Formation energy, density and mean nearest-neighbour distance of crystals that contain carbon from calculation

The following table gives formation energy, density and mean nearest-neighbour distance for 9 crystals that contain carbon. The values were obtained with PBEsol, as implemented in VASP 6.6.1. The mean atomic mass is derived from the composition and does not depend on the calculations.

| crystal | formation energy (eV/atom) | density (g/cm³) | mean atomic mass (u) | mean nearest-neighbour distance (Å) |
|---|---|---|---|---|
| GeSnPb6C6 (R3m) | 1.257 | 9.103 | 107.61 | 2.29 |
| Ta2Nb2CN3 (Cmmm) | -1.056 | 11.721 | 75.22 | 2.17 |
| SnGeSiC (Pmm2) | 0.409 | 5.358 | 57.86 | 2.10 |
| Si2Ge5C (P-42m) | 0.296 | 4.714 | 53.92 | 2.21 |
| Nb2VCN2 (C2) | -0.967 | 7.551 | 46.13 | 2.16 |
| Ti4WC5 (R-3m) | -0.763 | 7.256 | 43.54 | 2.15 |
| Si3C (Pm) | 0.269 | 2.717 | 24.07 | 1.95 |
| Li2SiSnCO7 (P2_1/m) | -2.069 | 3.340 | 23.72 | 1.61 |
| Li2CO3 (C2/m) | -1.877 | 2.305 | 12.31 | 1.55 |

As a tendency, the formation energy is higher for the crystals with a higher mean atomic mass. Ta2Nb2CN3 does not follow this tendency: its mean atomic mass is higher than that of Si3C (75.22 u compared with 24.07 u), yet its formation energy is lower (-1.056 eV/atom compared with 0.269 eV/atom). For Si3C and Li2SiSnCO7, the mean atomic mass is 24.07 u and 23.72 u, nearly the same, whereas the formation energy is 0.269 eV/atom and -2.069 eV/atom.